Density of states near the Fermi level and maximum atomic spin moment of crystals of space group I4/mmm that contain palladium

Here are 7 crystals of space group I4/mmm that contain palladium. The columns show density of states near the Fermi level and maximum atomic spin moment. These are calculated values. The method is WC, and the program is FLEUR MaX-R8.1. Before these calculations, the structures were relaxed. The method for that step was PBE.

| crystal | DOS within 0.2 eV of the Fermi level (states/eV per atom) | max. spin moment of an atom (μB) |
|---|---|---|
| MnPd3 | 0.896 | 4.02 |
| VPd3 | 0.982 | 0.98 |
| CePd2P2 | 1.184 | 0.46 |
| CoNi2Pd | 1.333 | 1.90 |
| Fe2Pd3Pt2 | 1.353 | 2.89 |
| MnNi2Pd | 1.410 | 3.50 |
| Ni2PdPt | 1.533 | 0.78 |

The top value of the density of states near the Fermi level belongs to Ni2PdPt: 1.533 states/eV per atom. The bottom value belongs to MnPd3: 0.896 states/eV per atom. In this set, the maximum atomic spin moment does not follow the density of states near the Fermi level in any clear way. The mean density of states near the Fermi level is 1.425 states/eV per atom for the 3 crystals that contain nickel. It is 1.104 states/eV per atom for the remaining ones.